The following substitution energy, density of states near the Fermi level and change in volume per atom of 14 point defects in crystals that contain boron were calculated with VASP 6.6.1 at the r2SCAN level.

```
crystal  crystal structure                      defect  substitution energy (eV)  DOS within 0.4 eV of the Fermi level (states/eV per atom)  change in volume (%)
WB2               P6_3/mmc   O-doped, cell of 48 atoms                       4.2                                                      0.294                 1.122
YB6                  Pm-3m  Hf-doped, cell of 56 atoms                       3.9                                                      0.119                −0.595
MgHfB4                Pmmm  Ag-doped, cell of 24 atoms                       2.5                                                      0.204                 0.776
B13C2                 R-3m  Ga-doped, cell of 60 atoms                       2.4                                                      0.167                 2.221
HfB2                P6/mmm   O-doped, cell of 24 atoms                       1.9                                                      0.158                 1.948
VB2                 P6/mmm  Cr-doped, cell of 24 atoms                       1.6                                                      0.379                −0.548
ReB2              P6_3/mmc   C-doped, cell of 24 atoms                       1.5                                                      0.174                −0.580
MoB2                P6/mmm   O-doped, cell of 24 atoms                       1.3                                                      0.436                 2.042
KB6                  Pm-3m  Cl-doped, cell of 28 atoms                       0.9                                                      0.086                 5.083
AlB2                P6/mmm  Zn-doped, cell of 24 atoms                       0.8                                                      0.118                 0.669
LaB6                 Pm-3m  Sr-doped, cell of 56 atoms                       0.7                                                      0.126                 0.265
RuReB4               P-6m2  Mn-doped, cell of 24 atoms                       0.3                                                      0.198                −1.584
ZrB2                P6/mmm  Hf-doped, cell of 24 atoms                       0.0                                                      0.091                −0.528
TaB2                P6/mmm  Nb-doped, cell of 24 atoms                      −0.3                                                      0.300                 0.120
```

In this set, substitution energies and changes in volume per atom vary without any clear connection. The change in volume per atom of Cl-doped KB6, 5.083 %, is the largest change in volume per atom listed, while that of Mn-doped RuReB4, −1.584 %, is the smallest change in volume per atom.

Defect energies are given for neutral defects, with atoms exchanged with the pure elements.